The table lists work function, mean nearest-neighbour distance and density of states near the Fermi level for 8 films that contain titanium, calculated at the r2SCAN level with the unnamed code.

| crystal | crystal structure | film | work function (eV) | mean nearest-neighbour distance (Å) | DOS within 0.2 eV of the Fermi level (states/eV per atom) |
|---|---|---|---|---|---|
| TiPtSi2(010) | Pmc2_1 | 4.7 Å | 4.794 | 2.441 | 0.6 |
| TiAl5Ru6(010) | Cmmm | 19.0 Å | 4.722 | 2.573 | 0.8 |
| TiNiSi4(11-20) | R-3m | 3.6 Å | 4.348 | 2.295 | 0.4 |
| Ti2O(10-10) | CdI2 type | 15.5 Å | 3.797 | 2.099 | 0.9 |
| TiNbC2(110) | P4/mmm | 4.4 Å | 3.554 | 2.128 | 0.3 |
| TiTaNb2C4(110) | P4mm | 8.8 Å | 3.550 | 2.116 | 0.3 |
| TiTaC(11-20) | – | 9 Å, Ta at the surface | 3.354 | 2.084 | 0.7 |
| Ti2N(100) | I4_1/amd | 6.2 Å | 3.172 | 2.022 | 0.5 |

The work function ranges from 3.172 eV for Ti2N(100) to 4.794 eV for TiPtSi2(010). Crystals with a larger mean nearest-neighbour distance mostly have a larger work function as well.

An exception is TiAl5Ru6(010): its mean nearest-neighbour distance is larger than that of TiPtSi2(010) (2.573 Å against 2.441 Å), yet its work function is smaller (4.722 eV against 4.794 eV). The mean work function is 3.486 eV for the 3 crystals that contain carbon and 4.167 eV for all others.